## Calculated distance to the site's neighbours and gap between filled and empty levels of point defects in crystals that contain gallium

This table collects distance to the site's neighbours and gap between filled and empty levels for 7 point defects in crystals that contain gallium, all obtained from r2SCAN0 calculations in the unnamed plane-wave code.

| crystal | crystal structure | defect | mean distance to neighbours (Å) | gap between filled and empty levels (eV) |
|---|---|---|---|---|
| Ga2O3 | C2/m | Be-doped, cell of 40 atoms | 1.69 | 3.749 |
| LaGaS2O | Pbcm | As-doped, cell of 40 atoms | 2.32 | 2.105 |
| NbGaO4 | C2/m | Pb-doped, cell of 36 atoms | 2.25 | 2.130 |
| GaAgSe2 | I-42d | P-doped, cell of 32 atoms | 2.39 | 1.542 |
| YGaO3 | Pnma | Al-doped, cell of 40 atoms | 1.92 | 7.567 |
| ZnGa2O4 | spinel | Cd-doped, cell of 56 atoms | 2.10 | 5.560 |
| InGaZnO4 | R3m | Cr-doped, cell of 28 atoms | 2.04 | 4.439 |

Al-doped YGaO3 has the largest gap between filled and empty levels in the table, 7.567 eV, and P-doped GaAgSe2 the smallest, 1.542 eV. As a rule, the gap between filled and empty levels is smaller for the crystals whose distance to the site's neighbours is larger. Compare Cd-doped ZnGa2O4 and Be-doped Ga2O3. The distance to the site's neighbours is 2.10 Å for Cd-doped ZnGa2O4 and 1.69 Å for Be-doped Ga2O3, and the gap between filled and empty levels is 5.560 eV for Cd-doped ZnGa2O4 and 3.749 eV for Be-doped Ga2O3. The crystal with the larger distance to the site's neighbours thus has the larger gap between filled and empty levels, against the tendency.